Maximum gap near the Fermi level and distance to the site's neighbours of selected hafnium-doped crystals

The maximum gap near the Fermi level and distance to the site's neighbours of 10 hafnium-doped crystals were determined by PBEsol calculations in Quantum ESPRESSO and are presented below.

```
crystal    crystal structure                             defect  max. gap near the Fermi level (eV)  mean distance to neighbours (Å)
PtSe2                      –  Hf-doped, sheet, cell of 36 atoms                                1.06                             2.67
Zr3Ge3N8                  R3         Hf-doped, cell of 28 atoms                                2.22                             2.09
TiO2                I4_1/amd         Hf-doped, cell of 30 atoms                                2.22                             2.05
Y3ScO6                    R3         Hf-doped, cell of 30 atoms                                4.48                             2.12
Y3Sc2InN6               P3m1         Hf-doped, cell of 36 atoms                                0.35                             2.24
Sc2ZnO4                  R3m         Hf-doped, cell of 28 atoms                                2.82                             2.14
PbTiO3                  P4mm         Hf-doped, cell of 30 atoms                                1.88                             2.04
ZrSiO4                I4_1/a         Hf-doped, cell of 24 atoms                                4.30                             2.19
ZrO2                P4_2/nmc         Hf-doped, cell of 24 atoms                                4.06                             2.07
Ge3N4                  I-43d         Hf-doped, cell of 28 atoms                                1.77                             2.03
```

Of all entries, Hf-doped Y3ScO6 shows the largest maximum gap near the Fermi level, 4.48 eV, whereas the maximum gap near the Fermi level of Hf-doped Y3Sc2InN6, 0.35 eV, is the smallest. A comparison of the maximum gap near the Fermi level with the distance to the site's neighbours yields no discernible pattern across this set. Averaged over the 6 crystals that contain oxygen, the maximum gap near the Fermi level is 3.29 eV. The other crystals average 1.35 eV.